SevenNet was used with SevenNet-0 to calculate the mean nearest-neighbour distance, formation energy and density of the 13 crystals that contain oxygen tabulated below. Please note that the mean atomic mass is fixed by the formula alone and is not one of the calculated quantities.

```
crystal      structure  mean atomic mass (u)  mean nearest-neighbour distance (Å)  formation energy (eV/atom)  density (g/cm³)
CuBiO3            R-3c                    64                                 1.95                     −0.8142             7.52
GaBiO3             R32                    65                                 2.10                     −1.4150             8.19
Mg6ZnCd3O10         Pm                    35                                 2.17                     −2.0403             5.39
Na4TiO4            P-1                    23                                 2.07                     −2.1605             2.59
BaNaHfBiO6      P4/nmm                    64                                 2.25                     −2.2588             7.21
ScAlGa2O6          R-3                    31                                 1.94                     −2.5390             5.00
Zr2SiGeO8         Pmmm                    34                                 1.94                     −2.5408             5.05
Li6Hf2O7          C2/c                    34                                 2.02                     −2.6707             5.39
MgTiO3            R-3c                    24                                 1.98                     −2.8800             3.79
NaLaHfNbO6       F-43m                    53                                 2.20                     −2.9002             6.47
LiYO2           P2_1/c                    32                                 2.01                     −2.9438             3.97
Y4BrCl3O4         I4mm                    50                                 2.53                     −3.0772             4.13
ZrTiO4              Pc                    34                                 1.93                     −3.2091             4.96
```

The highest density in the table belongs to GaBiO3 (8.19 g/cm³), and the lowest to Na4TiO4 (2.59 g/cm³). Crystals with a higher mean atomic mass generally also have a higher density, although the pattern is not without exceptions. Y4BrCl3O4 and Zr2SiGeO8 go against this tendency. The mean atomic mass of Y4BrCl3O4 is higher (50 u compared with 34 u), but its density, at 4.13 g/cm³, is lower than the 5.05 g/cm³ of Zr2SiGeO8. A larger volume per atom explains why Y4BrCl3O4 is less dense than Zr2SiGeO8 despite its heavier atoms. The values are 20.302 Å³ for Y4BrCl3O4 and 11.266 Å³ for Zr2SiGeO8. The mean density is 7.64 g/cm³ for the 3 crystals that contain bismuth and 4.67 g/cm³ for those that do not.